**Crystals that contain lithium, calculated density, formation energy and band gap**

The table below gives the density, formation energy and band gap of 14 crystals that contain lithium, which I calculated with BLYP in SIESTA. With BLYP, calculated volumes usually come out slightly above the measured values, so the densities are slightly low.

| crystal | density (g/cm³) | formation energy (eV/atom) | band gap (eV) |
|---|---|---|---|
| LiNiP (P4/nmm) | 3.7 | -0.6212 | 0.0 |
| Na2Li4HgPb (P4/mmm) | 4.7 | -0.3223 | 0.0 |
| LiFeP (P4/nmm) | 3.7 | -0.6388 | 0.0 |
| LiMg (CsCl type) | 1.3 | -0.0876 | 0.0 |
| Li4CdP2 (R-3m) | 2.4 | -0.6698 | 0.9 |
| Li2AgH3 (C2/m) | 3.7 | -0.2270 | 1.3 |
| LiBeP (P4/nmm) | 1.9 | -0.6375 | 1.4 |
| LiMgP (P4/nmm) | 1.7 | -0.7741 | 1.8 |
| LiNb2AgO6 (R3) | 5.3 | -2.4661 | 2.2 |
| NaLiTa2O6 (R32) | 6.8 | -2.8959 | 2.8 |
| NaLiNb2O6 (R3) | 4.3 | -2.8135 | 3.0 |
| Li2TaNbO6 (C2) | 4.9 | -2.7999 | 3.6 |
| Li3VO4 (Pmn2_1) | 2.5 | -2.6133 | 3.8 |
| Li3PO4 (Pmn2_1) | 2.3 | -2.4376 | 5.7 |

On the whole, the formation energy falls as the band gap rises, though not for every pair. Li3PO4 and NaLiTa2O6 go against this: Li3PO4 has the larger band gap of the two (5.7 eV against 2.8 eV), yet its formation energy is higher (-2.4376 eV/atom against -2.8959 eV/atom). Taking only the 6 crystals that contain oxygen, the mean band gap is 3.5 eV, compared with 0.7 eV for all other entries.